For 6 crystals that contain sulfur, the effective electron mass, effective hole mass and volume per atom were calculated with rev-vdW-DF2, using VASP, and are collected in the table that follows.

<table>
<tr><th>crystal</th><th>electron mass (mₑ)</th><th>hole mass (mₑ)</th><th>volume per atom (Å³)</th></tr>
<tr><td>Sn3Se4S2 (P3m1)</td><td>0.30</td><td>0.634</td><td>25.174</td></tr>
<tr><td>BiSbS3 (Cm)</td><td>0.22</td><td>1.775</td><td>25.052</td></tr>
<tr><td>W2Mo2Te7S (Cm)</td><td>0.58</td><td>3.206</td><td>24.556</td></tr>
<tr><td>Zr3Hf2Se3S7 (P3m1)</td><td>0.62</td><td>0.309</td><td>23.045</td></tr>
<tr><td>HfPtSe2S2 (Pm)</td><td>0.52</td><td>0.798</td><td>21.616</td></tr>
<tr><td>TiSnS4 (P-3m1)</td><td>0.68</td><td>0.755</td><td>21.025</td></tr>
</table>

- A general tendency may be observed here: the larger the effective electron mass, the smaller, as a rule, the volume per atom.
- Consider, as a counterexample, Sn3Se4S2 and BiSbS3. The effective electron mass is 0.30 mₑ for Sn3Se4S2 and 0.22 mₑ for BiSbS3, whereas the volume per atom is 25.174 Å³ and 25.052 Å³, so the volume per atom of Sn3Se4S2 is larger despite its larger effective electron mass.
- The volume per atom is largest for Sn3Se4S2, which reaches 25.174 Å³, and smallest for TiSnS4, which has 21.025 Å³.